Computed values of density of states near the Fermi level, transverse speed of sound and elastic constant C12 for crystals with the half-Heusler structure

I used VASP 6.6.1 with LDA to calculate the density of states near the Fermi level, transverse speed of sound and elastic constant C12 of 6 crystals with the half-Heusler structure. The table collects the results.

```
crystal,DOS within 0.2 eV of the Fermi level (states/eV per atom),transverse speed of sound (km/s),C12 (GPa)
LiAlGe,0.030,4.0,32.2
AlCuAg,0.371,1.2,102.0
MgPtSb,0.402,2.0,86.1
AlCuRh,0.433,1.0,157.9
MgNiSb,0.452,2.9,64.7
PtMoSi,1.212,0.9,212.6
```

The transverse speed of sound of LiAlGe, 4.0 km/s, is the highest in the table, and that of PtMoSi, 0.9 km/s, is the lowest. The order by transverse speed of sound is the order by elastic constant C12 turned around, without exception.